Poisson's ratio and Debye temperature of crystals with the rock-salt structure

The table below lists the Poisson's ratio and Debye temperature of 6 crystals with the rock-salt structure, calculated with WC in GPAW 26.7.0. The mean atomic mass needs no calculation of this kind, since it follows from the formula of each crystal.

```
crystal  Poisson's ratio  mean atomic mass (u)  elastic Debye temperature (K)
LiBr              0.2343                 43.42                            280
SrTe              0.2491                107.61                            210
BaSe              0.2590                108.15                            215
PbS               0.2722                119.63                            232
LaS               0.2962                 85.48                            311
TaGe              0.3260                126.79                            299
```

- There is a general tendency for the mean atomic mass and the Poisson's ratio to rise together, though not in every case.
- Compare BaSe and LaS: the mean atomic mass is higher for BaSe (108.15 u, against 85.48 u), but the Poisson's ratio is lower (0.2590, against 0.2962).
- Of all the crystals here, TaGe has the highest Poisson's ratio (0.3260), while LiBr has the lowest (0.2343).